Crystals that contain selenium: calculated band gaps

The band gaps of 10 crystals that contain selenium were calculated with PBE+D3 in CP2K 2026.2, and the results are collected in the following table. We start from structures that had already been relaxed with r2SCAN+D3(BJ). Only the mean atomic mass does not stem from the calculations, since the formula already determines it. Band gaps calculated with PBE+D3 are usually smaller than measured ones. These results say nothing about whether each crystal can be made in practice, and a few of them exist so far only on paper.

| crystal | structure | mean atomic mass (u) | band gap (eV) |
|---|---|---|---|
| Ga2In2TeSe3 | P3m1 | 92 | 0.286 |
| In2SeS | Pm | 85 | 0.589 |
| Sn3Se4S2 | P3m1 | 82 | 0.639 |
| Ga4TeSe3 | P2/m | 80 | 0.683 |
| SnSeS | Pm | 77 | 0.762 |
| Al2Ga6Te3Se3S2 | Pm | 72 | 0.895 |
| InSe | C2/m | 97 | 0.982 |
| Ga4In2SeS5 | Cm | 62 | 1.028 |
| Sn2SeS3 | Cm | 69 | 1.122 |
| Al4Se3S | P3m1 | 47 | 1.175 |

Of all the crystals in the table, Al4Se3S has the largest band gap, 1.175 eV, and Ga2In2TeSe3 the smallest, 0.286 eV. There is a general tendency for the band gap to be smaller in crystals whose mean atomic mass is higher, even if not every pair follows it. A case that runs against it is InSe, whose mean atomic mass of 97 u exceeds the 82 u of Sn3Se4S2, while its band gap of 0.982 eV is larger than the value for Sn3Se4S2, 0.639 eV. If we split the table, the 3 crystals that contain tellurium come to a mean band gap of 0.621 eV, and the remaining ones to 0.900 eV.